**Computed mean nearest-neighbour distance, electron affinity and minimum direct gap of films that contain indium**

Listed here are 13 films that contain indium with their mean nearest-neighbour distance, electron affinity and minimum direct gap. These are calculated values, obtained with PBEsol in SIESTA, not measurements.

| crystal | crystal structure | film | mean nearest-neighbour distance (Å) | electron affinity (eV) | minimum direct gap (eV) |
|---|---|---|---|---|---|
| KInI2(010) | – | 12 Å, K at the surface | 3.3360 | 1.9 | 1.37 |
| InI(010) | – | 12 Å, In at the surface | 3.2276 | 3.1 | 1.52 |
| In2Te3(11-20) | R-3m | 4.3 Å | 2.8074 | 4.3 | 1.02 |
| InSb(11-20) | wurtzite | 4.7 Å | 2.7979 | 3.5 | 1.40 |
| GaInBiSb(11-20) | R3m | 4.5 Å | 2.7188 | 3.6 | 1.27 |
| InAlSb2(11-20) | R3m | 11.1 Å | 2.7107 | 4.0 | 0.78 |
| In2SbP(11-20) | R3m | 4.4 Å | 2.5922 | 3.5 | 1.69 |
| GaInSbAs(11-20) | R3m | 8.8 Å | 2.5855 | 3.8 | 0.85 |
| GaInP2(11-20) | P3m1 | 6.0 Å | 2.4018 | 4.4 | 1.36 |
| InCuSeS(11-20) | P3m1 | 8.0 Å | 2.3903 | 4.6 | 0.53 |
| InN(10-10) | wurtzite | 6.2 Å | 2.0885 | 4.5 | 0.80 |
| LiInO2(11-20) | R-3m | 4.8 Å | 2.0311 | 3.9 | 1.25 |
| InCuO2(11-20) | P3m1 | 3.5 Å | 1.9605 | 4.3 | 1.02 |

- Of the crystals listed, InCuSeS(11-20) has the largest electron affinity, at 4.6 eV, and KInI2(010) has the smallest electron affinity, at 1.9 eV.
- Broadly, the minimum direct gap moves against the electron affinity: a larger electron affinity mostly goes with a smaller minimum direct gap.
- Compare GaInP2(11-20) with GaInSbAs(11-20): the electron affinity of GaInP2(11-20) is larger (4.4 eV against 3.8 eV), while its minimum direct gap is larger (1.36 eV against 0.85 eV). This runs against the tendency.